Results for single layers: work function and mean nearest-neighbour distance

For 8 single layers we compute the work function and mean nearest-neighbour distance with PBE in GPAW 26.7.0. The table gives the values.

```
crystal,work function (eV),mean nearest-neighbour distance (Å)
TaRhTe4,4.5,2.704
ZrHf2SnSe8,5.8,2.699
TiCl2,4.2,2.483
ZrTiMoS6,5.7,2.458
Ta2PdS6,5.5,2.420
MgCuCl4,6.8,2.419
Ga2Au2TeS3,5.4,2.396
GeBTe,3.6,2.169
```

MgCuCl4 gives the largest work function, 6.8 eV. At the other end, GeBTe gives 3.6 eV. The work function does not follow the mean nearest-neighbour distance in any clear way across these crystals.